### Band gap, ionisation energy and mean nearest-neighbour distance across films that contain lutetium

Below you'll find band gap, ionisation energy and mean nearest-neighbour distance for 17 films that contain lutetium. These are calculated values. I used VASP 6.6.1 with PBE.

```
crystal              crystal structure                    film  band gap (eV)  ionisation energy (eV)  mean nearest-neighbour distance (Å)
LuYO3(11-20)                      P3m1                   5.4 Å           2.25                    3.96                                 2.12
RbLuSe2(11-20)                    R-3m                   6.2 Å           1.50                    4.03                                 2.91
Lu2Sc2BiSb2P(11-20)                  –   9 Å, P at the surface           0.17                    4.11                                 2.74
CsLuS2(11-20)                     R-3m                   8.1 Å           2.44                    4.18                                 2.82
La3LuO6(11-20)                    P3m1                   3.9 Å           2.70                    4.23                                 2.19
LuYBiAs(11-20)                     R3m                   4.2 Å           0.70                    4.35                                 2.79
NaLuO2(001)                   I4_1/amd                   7.5 Å           2.83                    4.38                                 2.20
LaLuO3(11-20)                     P3m1                   3.8 Å           2.92                    4.57                                 2.15
Na2LaLuS4(010)                    C2/m                  10.1 Å           2.13                    4.71                                 2.71
CsRbLu2Se4(010)                   C2/m                   4.2 Å           2.51                    4.95                                 2.93
KLuS2(11-20)                      R-3m                   4.0 Å           2.92                    5.36                                 2.72
LaLuS3(100)                     P2_1/m                   6.9 Å           2.28                    5.44                                 2.64
LuAlO3(11-20)                      R3c                   5.2 Å           3.35                    6.06                                 1.92
LuInO3(100)                       C2/m                  11.7 Å           2.07                    6.24                                 2.16
Lu2Si2O7(110)                     C2/m                  10.6 Å           4.16                    6.63                                 1.74
LaLu2AlO6(11-20)                     –  8 Å, Al at the surface           3.73                    6.69                                 1.96
LuTaO4(010)                         Pc                   5.1 Å           3.86                    7.48                                 1.96
```

Lu2Sc2BiSb2P(11-20) has the smallest band gap here, 0.17 eV. At the other end is Lu2Si2O7(110), with 4.16 eV. There is a rough inverse trend. A larger band gap mostly comes with a smaller mean nearest-neighbour distance. The trend breaks for KLuS2(11-20) and LuYO3(11-20). Their band gaps are 2.92 eV and 2.25 eV, their mean nearest-neighbour distances 2.72 Å and 2.12 Å. So KLuS2(11-20) has the larger band gap but a larger mean nearest-neighbour distance. There is a further exception in CsRbLu2Se4(010) and LuInO3(100). CsRbLu2Se4(010) has the larger band gap (2.51 eV against 2.07 eV), but its mean nearest-neighbour distance of 2.93 Å is larger than the 2.16 Å of LuInO3(100). For LaLuS3(100) the band gap is 2.28 eV, for LuYO3(11-20) it is 2.25 eV, so nearly the same. The mean nearest-neighbour distance is 2.64 Å for LaLuS3(100) but 2.12 Å for LuYO3(11-20).